### Results for sheets that contain iodine: band gap and effective electron mass

Listed below are the band gap and effective electron mass of 6 sheets that contain iodine, as calculated with rev-vdW-DF2 in VASP 6.6.1.

```
crystal            form  band gap (eV)  electron mass (mₑ)
PbI2           3 layers            2.3                0.25
GeI2           4 layers            2.0                0.21
MgZnI4         2 layers            1.9                0.38
BiIO           2 layers            1.5                0.18
In2IBr         3 layers            1.3                0.21
Sn2SbS2I3  single layer            1.1                0.30
```

Knowing the effective electron mass of a crystal here does not tell you much about its band gap. Looking at the band gap column, the values range from 1.1 eV for Sn2SbS2I3 up to 2.3 eV for PbI2.